Below are 11 films that contain niobium with their mean nearest-neighbour distance, work function and surface energy. All values are calculated, with r2SCAN in VASP 6.6.1.

| crystal | crystal structure | film | mean nearest-neighbour distance (Å) | work function (eV) | surface energy (J/m²) |
|---|---|---|---|---|---|
| Ta2NbCN2(010) | Amm2 | 4.6 Å | 2.001 | 4.5 | 3.456 |
| Nb6C5N(10-10) | P-31m | 4.6 Å | 2.064 | 4.0 | 3.394 |
| Ta5NbN6(10-10) | P-62m | 9.0 Å | 2.025 | 4.7 | 3.329 |
| TaNbC2(010) | C2/m | 6.3 Å | 2.110 | 4.0 | 3.320 |
| NbVC(11-20) | P3m1 | 4.5 Å | 2.018 | 3.5 | 3.222 |
| TaNbP2(010) | Imm2 | 8.4 Å | 2.460 | 4.8 | 2.887 |
| NbAlRu2(110) | Heusler | 8.7 Å | 2.590 | 4.5 | 2.794 |
| TaNbAsP(010) | Imm2 | 5.1 Å | 2.491 | 4.5 | 2.704 |
| NbP2(100) | C2/m | 11.6 Å | 2.407 | 3.7 | 2.299 |
| NbAs2(100) | C2/m | 8.1 Å | 2.623 | 4.8 | 1.497 |
| ZrNb2CN2(010) | Immm | 6.7 Å | 2.167 | 2.8 | 1.478 |

In most pairs of crystals, the one with the higher surface energy has the smaller mean nearest-neighbour distance. The tendency does not hold for NbAlRu2(110) and ZrNb2CN2(010). The surface energy of NbAlRu2(110) is higher (2.794 J/m² against 1.478 J/m²), but its mean nearest-neighbour distance (2.590 Å) is larger than that of ZrNb2CN2(010) (2.167 Å). The same break occurs between Nb6C5N(10-10) and NbVC(11-20), too. In my data Nb6C5N(10-10) has a surface energy of 3.394 J/m² and NbVC(11-20) one of 3.222 J/m², so the surface energy of Nb6C5N(10-10) is higher. Even so, the mean nearest-neighbour distance of Nb6C5N(10-10) comes out at 2.064 Å, which is larger than the 2.018 Å of NbVC(11-20). The mean nearest-neighbour distance ranges from 2.001 Å for Ta2NbCN2(010) to 2.623 Å for NbAs2(100).